### Films with (111) faces: surface energy and mean nearest-neighbour distance

The table lists the surface energy and mean nearest-neighbour distance of 16 films with (111) faces, as calculated with PET-OMAD-S in UPET 0.3.1.

| crystal | crystal structure | film | surface energy (J/m²) | mean nearest-neighbour distance (Å) |
|---|---|---|---|---|
| Rb2SbCl6(111) | Fm-3m | 5.8 Å | 0.05 | 2.7085 |
| Cs2SnCl6(111) | Fm-3m | 17.9 Å | 0.05 | 2.7089 |
| CdF2(111) | fluorite | 6.2 Å | 0.40 | 2.3341 |
| Ag2O(111) | Pn-3m | 10.9 Å | 0.56 | 2.0402 |
| Al3Ag(111) | Cu3Au type | 7.0 Å | 0.76 | 2.8380 |
| YIn3(111) | Cu3Au type | 10.5 Å | 0.77 | 3.1552 |
| Al3Cu(111) | Cu3Au type | 9.0 Å | 0.88 | 2.6566 |
| Mg2C(111) | antifluorite | 15.7 Å | 0.93 | 2.3483 |
| Ag(111) | fcc | 7.0 Å | 1.00 | 2.8496 |
| HgPt3(111) | Cu3Au type | 9.2 Å | 1.16 | 2.7613 |
| Sc3Sn(111) | Cu3Au type | 10.3 Å | 1.18 | 3.0894 |
| NiSi2(111) | fluorite | 6.3 Å | 1.21 | 2.3150 |
| Pd(111) | fcc | 6.8 Å | 1.56 | 2.7393 |
| V(111) | bcc | 12.0 Å | 2.77 | 2.4319 |
| Mo(111) | bcc | 8.2 Å | 3.30 | 2.5679 |
| W(111) | bcc | 3.6 Å | 3.70 | 2.4863 |

Between mean nearest-neighbour distance and surface energy, no clear connection can be made out for these crystals. Cs2SnCl6(111) and Pd(111) are almost alike in mean nearest-neighbour distance (2.7089 Å, 2.7393 Å) but clearly apart in surface energy (0.05 J/m², 1.56 J/m²).